The table lists the density, volume per atom and formation energy of 11 crystals of space group C2/m that contain selenium, calculated with PBEsol in VASP. Unlike the other columns, the mean atomic mass comes from the formula alone.

```
crystal       mean atomic mass (u)  density (g/cm³)  volume per atom (Å³)  formation energy (eV/atom)
CaMgSe2                       55.6            3.354                 27.51                      -1.527
Mg4Te2SeS                     57.9            4.338                 22.18                      -1.046
LiCuAgSe2                     67.3            5.325                 20.97                      -0.210
SiSn3Se8                      84.7            5.739                 24.50                      -0.170
Sr2TaAlSe6                    85.7            5.812                 24.48                      -1.149
Ge3Sb2Te3Se3                  98.3            6.184                 26.39                      -0.117
In2BiSbSe4                   109.5            6.793                 26.78                      -0.339
HfPtSn2Se8                   103.6            6.839                 25.15                      -0.555
TiPt2Te2Se4                  112.1            7.797                 23.88                      -0.490
Hg3SnTe2Se2                  141.7            9.130                 25.77                      -0.174
W5Se8                        119.3           10.340                 19.16                      -0.295
```

At 27.51 Å³, the volume per atom of CaMgSe2 is the largest in the table. At 19.16 Å³, that of W5Se8 is the smallest. Across this table, density and volume per atom are not clearly related. To obtain the density in g/cm³, take the mean atomic mass in u, divide by the volume per atom in Å³ and multiply by 1.6605.